Here we compare 10 point defects in crystals that contain nitrogen by their maximum gap near the Fermi level, defect formation energy and maximum shift of a host atom. The values are not measured but calculated, with PBE in the unnamed plane-wave code.

```
crystal      crystal structure                                            defect  max. gap near the Fermi level (eV)  defect formation energy (eV)  max. shift of a host atom (Å)
Y2Sc2InN5                 C2/m                Y-on-Sc antisite, cell of 30 atoms                                0.75                          0.42                           0.09
Ge3N4                   P6_3/m         N vacancy (site 2 of 2), cell of 27 atoms                                0.38                          2.30                           0.12
ZrTiN2O                     Cc         N vacancy (site 2 of 2), cell of 29 atoms                                1.13                          2.69                           0.14
YSc2Al2InN6                 P1  Y-on-Sc antisite (site 2 of 2), cell of 36 atoms                                2.47                          0.47                           0.15
AlGaIn2N4                  I-4                       N vacancy, cell of 31 atoms                                1.27                          2.39                           0.24
AlIn2N3                   P3m1         N vacancy (site 2 of 6), cell of 47 atoms                                0.42                          2.97                           0.29
TaAlN2O                     Cc                  O interstitial, cell of 41 atoms                                2.91                         -0.21                           0.35
SrLiN                 P4_2/mmc                 Sr interstitial, cell of 25 atoms                                0.30                          3.29                           1.29
GaInN2                     R3m                 In interstitial, cell of 29 atoms                                0.42                          5.96                           2.13
GaIn3N4                  P-43m                 In interstitial, cell of 33 atoms                                0.35                          5.63                           2.19
```

Of all the crystals listed, the O interstitial in TaAlN2O has the largest maximum gap near the Fermi level (2.91 eV) and the Sr interstitial in SrLiN the smallest (0.30 eV). Crystals with a higher defect formation energy mostly have a smaller maximum gap near the Fermi level. Compare the N vacancy in ZrTiN2O with the N vacancy in Ge3N4. The defect formation energy of the N vacancy in ZrTiN2O is 2.69 eV, that of the N vacancy in Ge3N4 2.30 eV, and yet the maximum gap near the Fermi level of the N vacancy in ZrTiN2O (1.13 eV) is larger than that of the N vacancy in Ge3N4 (0.38 eV). The defect energies are for neutral defects, with atoms exchanged with the pure elements.